Here we have 12 crystals of two elements, and for each one the table lists the electron–phonon coupling constant and electron mean free path at 300 K, all calculated with r2SCAN in the unnamed code.

```
crystal          electron–phonon coupling λ  electron mean free path at 300 K (nm)
Ti2Si (P-62m)                         0.175                                    8.5
InPd5 (P-62m)                         0.182                                   16.5
TiPd2 (Immm)                          0.224                                   12.4
InCu5 (P-62m)                         0.257                                   20.0
Ta3Ru (Fm-3m)                         0.267                                   12.2
TiN (NiAs type)                       0.350                                    6.9
TaPd (P4/nmm)                         0.352                                    9.2
PdPt (R-3m)                           0.448                                    6.7
AuRh (P4/mmm)                         0.486                                    5.1
TaPd2 (Immm)                          0.580                                    7.9
Ta3Mo (Fm-3m)                         0.686                                    5.1
Ta3Nb (Fm-3m)                         1.124                                    3.0
```

Most of the time, the crystal with the larger electron–phonon coupling constant is the one with the shorter electron mean free path at 300 K. One exception is InCu5 against Ti2Si: InCu5 has the larger electron–phonon coupling constant (0.257 against 0.175), yet its electron mean free path at 300 K is longer, 20.0 nm against 8.5 nm. If you put TaPd2 next to PdPt, you see the tendency fail again. The electron–phonon coupling constant of TaPd2 is larger (0.580 against 0.448), but its electron mean free path at 300 K (7.9 nm) is longer than that of PdPt (6.7 nm). If we look down the electron–phonon coupling constant column, Ta3Nb has the largest electron–phonon coupling constant, 1.124, while Ti2Si has the smallest electron–phonon coupling constant, 0.175.